**Crystals of space group C2: formation energy and band gap**

Calculations with r2SCAN in VASP were carried out for 10 crystals of space group C2. The table gives the resulting formation energy and band gap.

| crystal | formation energy (eV/atom) | band gap (eV) |
|---|---|---|
| Cu4AgSn | 0.08 | 0.000 |
| AuPdSn4Bi4 | −0.01 | 0.000 |
| Cu3AuSn4 | −0.03 | 0.000 |
| Ti2TaNbV2N6 | −1.43 | 0.000 |
| Ti2WSi5Ge | −0.41 | 0.000 |
| ZnHgPbS3 | −0.50 | 0.818 |
| AlGa3Ag4Te8 | −0.37 | 0.875 |
| Zr2HfTiS6O2 | −1.91 | 0.973 |
| TiSeS | −1.15 | 1.396 |
| Si6GeSnO16 | −2.68 | 4.730 |

The band gap and the formation energy tend to move in opposite directions: where the band gap is larger, the formation energy is mostly lower. AlGa3Ag4Te8 and Ti2TaNbV2N6 run against this tendency. AlGa3Ag4Te8 has the larger band gap of the two (0.875 eV against 0.000 eV), yet its formation energy is higher (−0.37 eV/atom against −1.43 eV/atom). The formation energy ranges from −2.68 eV/atom for Si6GeSnO16 to 0.08 eV/atom for Cu4AgSn.